This table collects calculated formation energy, bulk modulus and shear modulus for 16 crystals of space group Pmm2. The calculations used SevenNet-l3i5 and were carried out in SevenNet.

| crystal | formation energy (eV/atom) | bulk modulus (GPa) | shear modulus (GPa) |
|---|---|---|---|
| TiCrN2 | −1.02 | 312.1 | 142 |
| Zr2HfVN4 | −1.51 | 251.9 | 107 |
| IrRu11 | −0.01 | 317.9 | 88 |
| TaNb3As2P2 | −0.80 | 184.9 | 84 |
| Co3RhRu4 | 0.12 | 254.5 | 74 |
| FeNi2Pt | −0.12 | 182.3 | 72 |
| Ti2VWSi4 | −0.41 | 168.8 | 61 |
| PtIrW2 | −0.30 | 319.4 | 56 |
| SrZr2SnO6 | −2.80 | 100.8 | 44 |
| ZnCu3O4 | −0.65 | 97.2 | 32 |
| YSc3AlInAs6 | −0.90 | 75.1 | 29 |
| La2MnCoSiGe | −0.58 | 57.1 | 21 |
| Al2In2Sb3P | −0.19 | 47.1 | 20 |
| AlGaIn2Sb4 | −0.13 | 36.3 | 15 |
| CuAg2Sb | 0.08 | 74.4 | 7 |
| InCdAg2 | −0.04 | 60.2 | 7 |

Crystals that contain antimony, 3 in total, average 14 GPa in shear modulus, compared with 63 GPa for the remaining ones. In general, a higher shear modulus goes with a higher bulk modulus in this table. Compare Zr2HfVN4 and PtIrW2: the shear modulus is 107 GPa for Zr2HfVN4 and 56 GPa for PtIrW2, so Zr2HfVN4 has the higher shear modulus. Its bulk modulus is nevertheless lower, at 251.9 GPa against 319.4 GPa.